### Table of mean nearest-neighbour distance and Poisson's ratio, crystals that contain antimony

Scope: 11 crystals that contain antimony. Quantities: mean nearest-neighbour distance and Poisson's ratio. All were calculated with PET-MAD-S 1.6 in UPET.

```
crystal            mean nearest-neighbour distance (Å)  Poisson's ratio
Bi2Sb2Te5Se (Pm)                                3.0050            0.253
Li3SbTe4 (Cmmm)                                 2.9910            0.266
Lu4Sb3P (Pm-3m)                                 2.9563            0.194
Ga2InSb2As (Cm)                                 2.5680            0.259
Ga7Sb5As2 (R3m)                                 2.5673            0.244
Al2SbAs (Pmn2_1)                                2.5173            0.258
GaIn2SbP2 (P3m1)                                2.5085            0.296
In6SbAs3N2 (P3m1)                               2.4144            0.330
Cu3AgSb4S8 (Pm)                                 2.3551            0.278
SbO2 (fluorite)                                 2.2845            0.308
BSbAsP (R3m)                                    2.1360            0.306
```

The Poisson's ratio ranges from 0.194 for Lu4Sb3P to 0.330 for In6SbAs3N2. Sorting by mean nearest-neighbour distance roughly reverses the order by Poisson's ratio. A larger mean nearest-neighbour distance mostly means a lower Poisson's ratio. The trend fails for Li3SbTe4 and Ga7Sb5As2. Of the two, Li3SbTe4 has the larger mean nearest-neighbour distance, at 2.9910 Å against 2.5673 Å. Yet its Poisson's ratio of 0.266 is higher than the 0.244 of Ga7Sb5As2. Li3SbTe4 and Lu4Sb3P have nearly the same mean nearest-neighbour distance (2.9910 Å and 2.9563 Å). Their Poisson's ratio differs clearly: 0.266 against 0.194.